# A comparison of gap between filled and empty levels and outward shift of the neighbours for point defects in crystals that contain sulfur

In the following table I have gathered the gap between filled and empty levels and outward shift of the neighbours of 12 point defects in crystals that contain sulfur, which were obtained from GFN1-xTB calculations carried out in tblite 0.8.0.

```
crystal    crystal structure                                                                               defect  gap between filled and empty levels (eV)  mean outward shift of neighbours (Å)
TiS2                   Fd-3m                                                         Ti vacancy, cell of 23 atoms                                      0.25                                 0.314
W3MoS8                  Pmm2                                            W vacancy (site 3 of 3), cell of 23 atoms                                      0.03                                 0.019
W4Se3S5                   Cm                                     Se-on-S antisite (site 5 of 5), cell of 24 atoms                                      1.53                                 0.016
W2MoSeS5                   –                      S-on-W antisite (next to 5 S and 1 Se), sheet, cell of 27 atoms                                      0.53                                −0.008
WMoSe2S2                  Pm                                  Mo vacancy (next to 2 S and 4 Se), cell of 23 atoms                                      0.00                                −0.018
WMoS4                     Pm                                                   W-on-Mo antisite, cell of 36 atoms                                      1.46                                −0.028
WSeS                   P-6m2                                     S-on-Se antisite (site 1 of 2), cell of 36 atoms                                      1.10                                −0.029
W3MoSe2S6               P3m1                                            W vacancy (site 2 of 3), cell of 35 atoms                                      0.00                                −0.046
W4SeS7                    Cm                                            S vacancy (site 3 of 7), cell of 23 atoms                                      0.24                                −0.058
WS2                 P6_3/mmc                                                          S vacancy, cell of 23 atoms                                      0.27                                −0.059
MoS2                     R3m  S vacancy (site 1 of 2), +1.5% biaxial strain in the (0001) plane, cell of 35 atoms                                      0.77                                −0.094
PtS                 P4_2/mmc               Pt vacancy, −0.75% biaxial strain in the (001) plane, cell of 31 atoms                                      0.04                                −0.280
```

For these crystals, the outward shift of the neighbours and the gap between filled and empty levels vary without any clear connection to each other.